### Calculated Poisson's ratio, maximum zone-centre phonon frequency without LO shift and shear modulus for crystals of space group P2/m

In this exercise we look at 15 crystals of space group P2/m. Their Poisson's ratio, maximum zone-centre phonon frequency without LO shift and shear modulus were calculated with PET-OMat-S, using UPET 0.3.1, and are listed in the table.

| crystal | Poisson's ratio | max. phonon at Γ, no LO shift (cm⁻¹) | shear modulus (GPa) |
|---|---|---|---|
| FeNiPd2 | 0.20 | 280 | 90.7 |
| FeNiPt2 | 0.23 | 240 | 92.6 |
| HfCr2AlN4 | 0.24 | 681 | 161.2 |
| TiTaNb2C4 | 0.25 | 691 | 171.0 |
| Hf5TiN6 | 0.26 | 541 | 139.7 |
| Ge3SeS2 | 0.26 | 221 | 33.8 |
| HfTi2TaN4 | 0.28 | 548 | 135.4 |
| NbV3O8 | 0.29 | 839 | 92.9 |
| Co3Ni4Pd | 0.29 | 265 | 88.3 |
| Fe2Ni8PdPt | 0.29 | 267 | 82.3 |
| Ta3Nb2Ru5 | 0.34 | 231 | 86.6 |
| AlNiCu2 | 0.34 | 328 | 52.9 |
| LaAlAu3Ge | 0.35 | 282 | 30.1 |
| Au3PdSn4 | 0.40 | 182 | 15.6 |
| CoNiRu2Si8 | 0.40 | 355 | 34.2 |

The maximum zone-centre phonon frequency without LO shift ranges from 182 cm⁻¹ for Au3PdSn4 to 839 cm⁻¹ for NbV3O8. On the whole, the shear modulus is higher where the maximum zone-centre phonon frequency without LO shift is higher. Against this tendency, CoNiRu2Si8 has a higher maximum zone-centre phonon frequency without LO shift than FeNiPt2 (355 cm⁻¹ against 240 cm⁻¹) and still a lower shear modulus (34.2 GPa against 92.6 GPa). Averaged over the 3 crystals that contain titanium, the maximum zone-centre phonon frequency without LO shift is 593 cm⁻¹, compared with 348 cm⁻¹ for the rest.